**Computed volume per atom and bulk modulus for crystals of space group Pm**

The table below lists the volume per atom and bulk modulus of 8 crystals of space group Pm, all calculated with SevenNet-0 in SevenNet 0.13.0.

```
crystal	volume per atom (Å³)	bulk modulus (GPa)
Ga3In3SbAs5	27.69	45
Al2Ga2SbP3	22.55	72
CuAgPdSn	16.74	105
Mg3Ni4Si3	14.24	107
Ni3Ag2PdSn2	15.58	121
Ti3Al5Co4	13.53	138
Ti2Al5CoCuIr	14.26	144
HfTiNb2O8	12.05	199
```

Of the crystals listed, HfTiNb2O8 has the highest bulk modulus, 199 GPa, and Ga3In3SbAs5 the lowest, 45 GPa. On the whole, the volume per atom is smaller where the bulk modulus is higher. An exception is found in Ni3Ag2PdSn2 and Mg3Ni4Si3, where the crystal with the higher bulk modulus, Ni3Ag2PdSn2 (121 GPa against 107 GPa), has the larger volume per atom, 15.58 Å³ against 14.24 Å³. The mean bulk modulus is 160 GPa for the 3 crystals that contain titanium and 90 GPa for all other crystals in the table.